Summary of change in volume per atom and distance to the site's neighbours for point defects in crystals that contain oxygen

This table holds calculated change in volume per atom and distance to the site's neighbours for 12 point defects in crystals that contain oxygen, obtained with PBEsol in Quantum ESPRESSO 7.5.

| crystal | crystal structure | defect | change in volume (%) | mean distance to neighbours (Å) |
|---|---|---|---|---|
| LaSO | Cmce | 25% N | -4.5 | 1.670 |
| CdO | zinc blende | Ga-doped, cell of 32 atoms | -2.0 | 1.880 |
| K2NbSbO6 | P4/mmm | W-doped, cell of 40 atoms | 0.9 | 1.936 |
| Nb2O5 | C2/m | 12.5% Ru | -1.3 | 1.946 |
| Ta3VO10 | Amm2 | 10% N | 4.0 | 1.960 |
| LiNbO2 | P6_3/mmc | 25% Ti | -1.5 | 2.060 |
| LiAlO2 | P4_12_12 | Zn-doped, cell of 32 atoms | 2.9 | 2.079 |
| KLaTa2O6 | Fm-3m | 8.33% F | 1.9 | 2.135 |
| HfSnO4 | Cmmm | 12.5% F, +3% biaxial strain in the (001) plane | 3.1 | 2.232 |
| Mg2TiGeO6 | R3 | Sb-doped, cell of 40 atoms | 3.5 | 2.247 |
| SiGeN2O | Cm | Cl-doped, cell of 30 atoms | 4.8 | 2.248 |
| PbTiO3 | P4mm | Cl-doped, cell of 30 atoms | 6.4 | 2.399 |

The smallest distance to the site's neighbours in the table belonged to LaSO with 25% N (1.670 Å), the largest to Cl-doped PbTiO3 (2.399 Å). Where the distance to the site's neighbours was larger, the change in volume per atom was usually larger too. KLaTa2O6 with 8.33% F and Ta3VO10 with 10% N went against this. KLaTa2O6 with 8.33% F had the larger distance to the site's neighbours, 2.135 Å against 1.960 Å, but its change in volume per atom, 1.9 %, was smaller than the 4.0 % of Ta3VO10 with 10% N. A further exception appeared when LiNbO2 with 25% Ti was compared with W-doped K2NbSbO6. Despite the larger distance to the site's neighbours of LiNbO2 with 25% Ti (2.060 Å, against 1.936 Å for W-doped K2NbSbO6), the change in volume per atom of LiNbO2 with 25% Ti came out smaller: -1.5 % for LiNbO2 with 25% Ti and 0.9 % for W-doped K2NbSbO6. Nb2O5 with 12.5% Ru and Ta3VO10 with 10% N had nearly the same distance to the site's neighbours, 1.946 Å and 1.960 Å, but clearly different change in volume per atom: -1.3 % against 4.0 %.